# Band gaps of crystals that contain sodium

Using FLEUR MaX-R8.1 at the PBEsol level, we calculated the band gaps of 8 crystals that contain sodium. The values are listed below. The geometries come from an earlier relaxation with PBE. Unlike the other columns, the mean atomic mass was not calculated. It is fixed by the formula of each crystal.

```
crystal             mean atomic mass (u)  band gap (eV)
NaHg2SI (P4/mmm)                     117          0.000
NaCaLaI6 (P312)                      107          2.785
Cs2NaInCl6 (Fm-3m)                    62          2.850
Na3Bi2PS6 (P-3m1)                     59          0.146
NaLiTe (P4/nmm)                       53          2.167
NaBr (CsCl type)                      51          2.805
NaTaO3 (R-3)                          50          4.630
Na2LiAlF6 (Fm-3m)                     19          6.473
```

If the crystals are compared in pairs, the one with the higher mean atomic mass usually has the smaller band gap. Compare NaCaLaI6 with Na3Bi2PS6: NaCaLaI6 has the higher mean atomic mass (107 u against 59 u) but the larger band gap (2.785 eV against 0.146 eV). The largest band gap here is that of Na2LiAlF6, 6.473 eV, and the smallest is found for NaHg2SI, 0.000 eV.